### Table of distance to the site's neighbours and change in volume per atom for point defects in crystals that contain nitrogen

Below are the distance to the site's neighbours and change in volume per atom of 8 point defects in crystals that contain nitrogen. All values were calculated with SevenNet-0 using SevenNet.

```
crystal  crystal structure                      defect  mean distance to neighbours (Å)  change in volume (%)
AlBPN                 P3m1  Ge-doped, cell of 36 atoms                           2.1915                 2.446
Si3N4                I-43d                     6.25% C                           1.7667                 1.155
Ca3BN3              P4/mmm   O-doped, cell of 28 atoms                           1.3170                 1.116
Al5InN6               P3m1  Mg-doped, cell of 48 atoms                           2.0501                 1.104
TaNbN2                Imm2                        5% B                           2.2821                 1.050
ScAlN2                P3m1                      25% Cd                           2.3378                 1.009
Sc3InN4               C2/m                     6.25% C                           2.2883                 0.659
Al3AsPN               P3m1  Se-doped, cell of 48 atoms                           2.5302                 0.200
```

Se-doped Al3AsPN comes out on top for distance to the site's neighbours with 2.5302 Å, while O-doped Ca3BN3 sits at the bottom with 1.3170 Å. On the whole, the change in volume per atom goes down as the distance to the site's neighbours goes up, although some crystals may not fit the trend. Compare Ge-doped AlBPN with O-doped Ca3BN3. The distance to the site's neighbours is larger for Ge-doped AlBPN (2.1915 Å against 1.3170 Å), but the change in volume per atom of Ge-doped AlBPN is larger (2.446 % against 1.116 %). For the 4 crystals that contain aluminium, the distance to the site's neighbours comes to 2.2774 Å on average, against 1.9135 Å for the remaining ones.